## Crystals that contain barium and their minimum direct gaps

The minimum direct gaps were calculated for 9 crystals that contain barium. The method is SCAN. The program is VASP. Before these calculations, the structures were relaxed with r2SCAN. The calculations do not give the mean atomic mass. The formula does.

```
crystal     structure  minimum direct gap (eV)  mean atomic mass (u)
BaSrZrGeO6      F-43m                     4.69                  48.5
Ba2Bi2O5       P2_1/c                     2.26                  85.8
BaSe        rock salt                     2.59                 108.2
Ba2Sn3PbO9     P4/mmm                     2.28                  65.5
BaSrZrPbO6      F-43m                     2.91                  61.9
BaLi2Ta2O7     I4/mmm                     2.96                  52.1
BaSrZr2O6        Cmmm                     3.94                  50.3
BaO         rock salt                     2.36                  76.7
BaSrZrSnO6      F-43m                     5.01                  53.1
```

The minimum direct gap ranges from 2.26 eV for Ba2Bi2O5 to 5.01 eV for BaSrZrSnO6. The mean atomic mass and the minimum direct gap tend to move in opposite directions. A higher mean atomic mass mostly goes with a smaller minimum direct gap. The tendency does not hold for BaSe and Ba2Sn3PbO9. The mean atomic mass of BaSe is higher (108.2 u, against 65.5 u for Ba2Sn3PbO9). Its minimum direct gap is larger (2.59 eV, against 2.28 eV). BaLi2Ta2O7 and BaSrZrSnO6 are close in mean atomic mass (52.1 u and 53.1 u). They are far apart in minimum direct gap (2.96 eV and 5.01 eV). Consider BaSrZrGeO6 4.69 eV, BaSrZrSnO6 5.01 eV, BaSrZrPbO6 2.91 eV. One element goes down a group from each crystal to the next. The minimum direct gap does not change in one direction.